This table reports calculated density of states near the Fermi level and lattice parameter c for 7 crystals of the NiAs type. The calculations used RPBE in GPAW. The mean atomic mass is not a result of the calculations but follows directly from the chemical formula.

\begin{tabular}{lrrr}
\hline
crystal & DOS within 0.2 eV of the Fermi level (states/eV per atom) & mean atomic mass (u) & c (Å) \\
\hline
PtSn & 0.40 & 156.90 & 5.54 \\
PtPb & 0.53 & 201.14 & 5.59 \\
PtSb & 0.50 & 158.42 & 5.60 \\
IrSn & 0.42 & 155.47 & 5.68 \\
ZrN & 0.28 & 52.62 & 5.51 \\
PtBi & 0.51 & 202.03 & 5.61 \\
InP & 0.37 & 72.90 & 6.66 \\
\hline
\end{tabular}

The lattice parameter c of InP, 6.66 Å, is the largest lattice parameter c in the set. At the other end lies ZrN, with 5.51 Å. The table reveals no consistent connection between density of states near the Fermi level and lattice parameter c. Separating the 4 crystals that contain platinum from the others gives mean lattice parameter c values of 5.58 Å and 5.95 Å, respectively.